**Calculated effective hole mass, energy above the bulk and minimum direct gap of sheets that contain sulfur**

For each of 8 sheets that contain sulfur the table gives effective hole mass, energy above the bulk and minimum direct gap from PBE+D3(BJ) calculations run in VASP 6.6.1.

```
crystal             form  hole mass (mₑ)  energy above the bulk (J/m²)  minimum direct gap (eV)
VReTeS3     single layer           2.196                          0.61                     1.04
WMoSe3S         4 layers           1.035                          0.60                     0.69
WMo2Se2S4       2 layers           1.056                          0.56                     1.52
WMoS4       single layer           0.497                          0.54                     1.79
Sb6Te6Se2S      2 layers           0.326                          0.49                     0.40
SiS2            3 layers           0.619                          0.32                     2.00
GaIn5Se5S   single layer           3.334                          0.30                     1.79
SI2O6           2 layers           0.841                          0.25                     2.12
```

The highest energy above the bulk belongs to VReTeS3, at 0.61 J/m², and the lowest energy above the bulk to SI2O6, at 0.25 J/m². In this table, a higher energy above the bulk usually comes with a smaller minimum direct gap. An exception: VReTeS3 has a higher energy above the bulk than Sb6Te6Se2S (0.61 J/m² against 0.49 J/m²), yet its minimum direct gap is larger (1.04 eV against 0.40 eV). Mean energy above the bulk: 0.57 J/m² for the 3 crystals that contain molybdenum, 0.39 J/m² for the remaining ones.